Table of effective hole mass and density: crystals of four elements

For 16 crystals of four elements we have calculated the effective hole mass and density with PBE+D3, and the runs were done in GPAW. The results are tabulated below. No calculation was needed for the mean atomic mass, which is fixed by the formula.

```
crystal      structure  hole mass (mₑ)  mean atomic mass (u)  density (g/cm³)
AlGa2InP4        P-4m2             0.2                  50.6            3.825
Ca2CdHgS4         P3m1             0.4                  65.2            3.843
CsKMg2F6         Fm-3m             1.3                  33.5            3.896
AlGa2In2P5          Cm             0.2                  55.1            4.040
MgZnAsI           P3m1             0.4                  72.9            4.084
BaSrCl2F2         Imma             1.5                  55.6            4.208
AlGaIn2S6           R3             0.7                  51.9            4.303
BaLiGaP2         I-4m2             0.3                  55.2            4.348
GaInSeS          P-6m2             0.3                  73.9            4.753
GaInSeS            R3m             0.2                  73.9            4.764
AlGa2InAs4          Pm             0.1                  72.6            4.904
Be2CdHgS4         P3m1             0.6                  57.4            4.914
Zn3CdSe2S2        P3m1             0.4                  66.3            4.932
Zn2CdHgS4         P3m1             0.4                  71.5            5.317
Zn4Te2SeS        P-42m             0.2                  78.5            5.323
Zn3CdTe2Se2       Cmm2             0.2                  90.2            5.595
```

Density runs from 3.825 g/cm³ for AlGa2InP4 up to 5.595 g/cm³ for Zn3CdTe2Se2. Taken across the table, the crystals with the higher mean atomic mass mostly show the higher density too.

Ca2CdHgS4 goes against this: its mean atomic mass is higher than that of AlGaIn2S6 (65.2 u against 51.9 u), yet its density is lower (3.843 g/cm³ against 4.303 g/cm³). Why is Ca2CdHgS4 less dense than AlGaIn2S6 when its atoms are heavier? Its volume per atom is 28.2 Å³, against 20.0 Å³, and that more than cancels the extra mass. A further case: MgZnAsI has a higher mean atomic mass than Be2CdHgS4 (72.9 u as opposed to 57.4 u), and yet the density of MgZnAsI, 4.084 g/cm³, is lower than that of Be2CdHgS4, 4.914 g/cm³. The lower density of MgZnAsI comes entirely from the room its atoms take up (29.6 Å³ per atom, against 19.4 Å³ for Be2CdHgS4), which outweighs their greater mass. Mean density: 5.073 g/cm³ for the 5 crystals that contain selenium, 4.335 g/cm³ for all the others. With a mean atomic mass of 72.9 u, MgZnAsI is very near AlGa2InAs4 at 72.6 u. The density is another matter: 4.084 g/cm³ against 4.904 g/cm³.